GPAW 26.7.0 was used with PBEsol to calculate the net spin moment per atom and formation energy of 9 crystals that contain caesium. The table gives the results. The column of mean atomic mass is not output of the calculations. It is taken from the formula.

| crystal | structure | mean atomic mass (u) | net moment per atom (μB) | formation energy (eV/atom) |
|---|---|---|---|---|
| CsVCl3 | P6_3/mmc | 58.04 | 0.48 | -1.6064 |
| CsRbMnH6 | F-43m | 31.04 | 0.33 | -0.1152 |
| CsKMnH6 | F-43m | 25.89 | 0.33 | -0.1065 |
| Cs2MnHgF6 | Fm-3m | 63.53 | 0.30 | -2.3505 |
| CsRbMnHgF6 | F-43m | 58.79 | 0.30 | -2.3254 |
| CsNaNiF4 | I4mm | 41.51 | 0.29 | -2.2142 |
| Cs4MnAs2Cl12 | R-3m | 61.15 | 0.26 | -1.4353 |
| Cs2HfVBr6 | P-3m1 | 97.47 | 0.10 | -1.4155 |
| Cs4LiNiBr8 | P4/mmm | 88.32 | 0.03 | -1.4011 |

The net spin moment per atom is largest for CsVCl3 and smallest for Cs4LiNiBr8. The values are 0.48 μB and 0.03 μB. Crystals with a larger net spin moment per atom mostly have a lower mean atomic mass. CsVCl3 and CsRbMnH6 break the tendency. With 0.48 μB, the net spin moment per atom of CsVCl3 is larger than the 0.33 μB of CsRbMnH6. Its mean atomic mass, 58.04 u, is higher than the 31.04 u of CsRbMnH6.